For 14 crystals of the CsCl type, the lattice parameter a, density of states near the Fermi level and Fermi velocity given below were calculated with SCAN using GPAW 26.7.0.

| crystal | a (Å) | DOS within 0.2 eV of the Fermi level (states/eV per atom) | mean Fermi velocity (×10⁵ m/s) |
|---|---|---|---|
| CdAg | 3.325 | 0.2 | 15.14 |
| VMn | 2.859 | 0.2 | 6.25 |
| ScAl | 3.364 | 0.4 | 4.89 |
| AlAg | 3.174 | 0.4 | 8.63 |
| InNi | 3.098 | 0.4 | 7.88 |
| WMo | 3.145 | 0.4 | 6.92 |
| MgPd | 3.136 | 0.4 | 8.01 |
| CaIn | 3.824 | 0.4 | 9.64 |
| ScPt | 3.262 | 0.5 | 9.25 |
| CaCd | 3.789 | 0.6 | 8.18 |
| TiAu | 3.239 | 0.7 | 3.88 |
| ScRu | 3.190 | 0.8 | 6.04 |
| GaRu | 2.986 | 0.8 | 5.18 |
| MgSc | 3.593 | 1.1 | 3.65 |

Among these crystals the lattice parameter a is largest for CaIn (3.824 Å) and smallest for VMn (2.859 Å). Lattice parameter a and density of states near the Fermi level are not clearly related in these crystals. The lattice parameter a of AlAg (3.174 Å) is close to that of ScRu (3.190 Å), while the density of states near the Fermi level is 0.4 states/eV per atom and 0.8 states/eV per atom respectively.